### Summary of formation energy, density and mean nearest-neighbour distance across crystals of space group P3m1

Entries: 10 crystals of space group P3m1. Columns: formation energy, density and mean nearest-neighbour distance, as calculated with SevenNet-0 in SevenNet 0.13.0. The atomic mass column is taken from the formula and was not calculated.

<table>
<tr><th>crystal</th><th>formation energy (eV/atom)</th><th>mean atomic mass (u)</th><th>density (g/cm³)</th><th>mean nearest-neighbour distance (Å)</th></tr>
<tr><td>GaBSb2</td><td>0.26</td><td>81</td><td>5.86</td><td>2.39</td></tr>
<tr><td>La3YO6</td><td>-3.47</td><td>60</td><td>6.27</td><td>2.39</td></tr>
<tr><td>In3P2N</td><td>0.03</td><td>70</td><td>5.15</td><td>2.37</td></tr>
<tr><td>AlGa3As3N</td><td>-0.21</td><td>59</td><td>4.73</td><td>2.29</td></tr>
<tr><td>GaBiN2</td><td>0.23</td><td>77</td><td>8.06</td><td>2.08</td></tr>
<tr><td>MgZn2Cd3O6</td><td>-1.41</td><td>49</td><td>5.58</td><td>2.06</td></tr>
<tr><td>Zn3SnO4</td><td>-1.32</td><td>47</td><td>5.66</td><td>2.03</td></tr>
<tr><td>Si6GeC5</td><td>-0.10</td><td>25</td><td>3.52</td><td>1.95</td></tr>
<tr><td>LiGaInCuO4</td><td>-1.45</td><td>40</td><td>5.21</td><td>1.90</td></tr>
<tr><td>Sc2Al5BN8</td><td>-1.28</td><td>22</td><td>3.28</td><td>1.87</td></tr>
</table>

GaBiN2 and MgZn2Cd3O6 have nearly the same mean nearest-neighbour distance (2.08 Å and 2.06 Å), but their mean atomic mass differs clearly: 77 u against 49 u. Where the mean nearest-neighbour distance is larger, the mean atomic mass is higher in most cases. La3YO6 and GaBiN2 run against this: La3YO6 has the larger mean nearest-neighbour distance (2.39 Å against 2.08 Å), yet its mean atomic mass is lower, 60 u against 77 u.